For 11 crystals of space group Pmm2 that contain oxygen, we calculated the band gap and effective electron mass with PBEsol, using GPAW. The results are collected in the table below.

| crystal | band gap (eV) | electron mass (mₑ) |
|---|---|---|
| Pb2SbPO6 | 0.708 | 0.36 |
| Ca2HfSnO6 | 3.236 | 0.38 |
| ZnCdSnO3 | 0.368 | 0.39 |
| ZrTiGe2O6 | 1.459 | 0.44 |
| Hf3SnO8 | 2.768 | 0.45 |
| Sr2ZrHfO6 | 3.480 | 0.57 |
| BaCaHf2O6 | 3.692 | 0.63 |
| CaHfSnPbO6 | 3.304 | 0.63 |
| BaSrHfTiO6 | 2.504 | 0.63 |
| Sc2SnPbO6 | 0.935 | 0.81 |
| Sr2NbBiO6 | 1.323 | 1.80 |

- No systematic connection between the band gap and the effective electron mass is apparent in these results.
- Of all entries, BaCaHf2O6 shows the largest band gap and ZnCdSnO3 the smallest, at 3.692 eV and 0.368 eV respectively.
- A mean band gap of 3.164 eV is found for the 6 crystals that contain hafnium, compared with 0.959 eV for the rest.

Calculations with PBEsol usually underestimate band gaps relative to measurement.